Calculated values of density, band gap and mean nearest-neighbour distance are reported here for 9 crystals that contain oxygen. They were obtained with GPAW at the RPBE+D3 level.

```
crystal,density (g/cm³),band gap (eV),mean nearest-neighbour distance (Å)
KLaSn2O6 (P4/mmm),6.113,1.2,2.21
NaLiCl2O8 (Amm2),2.370,5.6,1.61
CaO (rock salt),3.272,3.8,2.42
LiBiO3 (R-3c),7.068,0.7,1.99
NaClO4 (Cmcm),2.362,5.5,1.64
AlGaIn2O6 (R3),6.218,2.0,2.00
GaInO3 (R32),6.611,1.5,2.06
GeO2 (rutile),5.941,1.2,1.90
SiO2 (rutile),4.098,5.0,1.78
```

As a rule, though not in every case, the band gap is smaller for crystals whose density is higher. AlGaIn2O6 and GeO2 depart from this trend: AlGaIn2O6 has the higher density (6.218 g/cm³ against 5.941 g/cm³), yet its band gap is larger (2.0 eV against 1.2 eV). The values of density span the interval between 2.362 g/cm³, for NaClO4, and 7.068 g/cm³, for LiBiO3.